## Results: outward shift of the neighbours, defect formation energy and maximum shift of a host atom of point defects in crystals that contain nickel

For 9 point defects in crystals that contain nickel, we calculated the outward shift of the neighbours, defect formation energy and maximum shift of a host atom with PBEsol in Quantum ESPRESSO 7.5, and the results are collected below.

<table>
<tr><th>crystal</th><th>crystal structure</th><th>defect</th><th>mean outward shift of neighbours (Å)</th><th>defect formation energy (eV)</th><th>max. shift of a host atom (Å)</th></tr>
<tr><td>TiBeNi2</td><td>P4/mmm</td><td>Ni-on-Ti antisite, cell of 32 atoms</td><td>−0.061</td><td>−0.390</td><td>0.12</td></tr>
<tr><td>NiRu</td><td>R-3m</td><td>Ni-on-Ru antisite, cell of 32 atoms</td><td>−0.018</td><td>−0.671</td><td>0.03</td></tr>
<tr><td>NiRhAs</td><td>P4/nmm</td><td>Rh-on-Ni antisite, cell of 24 atoms</td><td>0.042</td><td>0.350</td><td>0.06</td></tr>
<tr><td>FeNi</td><td>R-3m</td><td>Ni-on-Fe antisite, cell of 32 atoms</td><td>−0.005</td><td>−0.219</td><td>0.01</td></tr>
<tr><td>CoNiSi4</td><td>P4/mmm</td><td>Ni-on-Si antisite, cell of 24 atoms</td><td>−0.010</td><td>1.166</td><td>0.06</td></tr>
<tr><td>Ti2NiMo</td><td>Heusler</td><td>Ti-on-Mo antisite, cell of 32 atoms</td><td>0.031</td><td>0.882</td><td>0.03</td></tr>
<tr><td>AlNiCu</td><td>P3m1</td><td>Ni-on-Al antisite, cell of 27 atoms</td><td>−0.028</td><td>−0.483</td><td>0.07</td></tr>
<tr><td>NiMoSi</td><td>half-Heusler</td><td>Mo-on-Si antisite, cell of 24 atoms</td><td>0.178</td><td>1.194</td><td>0.18</td></tr>
<tr><td>MnNiSb</td><td>half-Heusler</td><td>Mn vacancy, cell of 23 atoms</td><td>0.056</td><td>0.678</td><td>0.06</td></tr>
</table>

- Of all the entries, the Mo-on-Si antisite in NiMoSi comes out with the largest outward shift of the neighbours (0.178 Å) and the Ni-on-Ti antisite in TiBeNi2 with the smallest outward shift of the neighbours (−0.061 Å).
- The defect formation energy and the outward shift of the neighbours go roughly together in this table, in that a higher defect formation energy usually comes with a larger outward shift of the neighbours.
- Comparing the Ni-on-Si antisite in CoNiSi4 and the Rh-on-Ni antisite in NiRhAs shows an exception. The defect formation energy is higher for the Ni-on-Si antisite in CoNiSi4 (1.166 eV) than for the Rh-on-Ni antisite in NiRhAs (0.350 eV). The outward shift of the neighbours, however, is smaller for the Ni-on-Si antisite in CoNiSi4 (−0.010 Å) than for the Rh-on-Ni antisite in NiRhAs (0.042 Å).

All defects are taken as neutral, with energies referred to the pure elements for any atoms added or removed.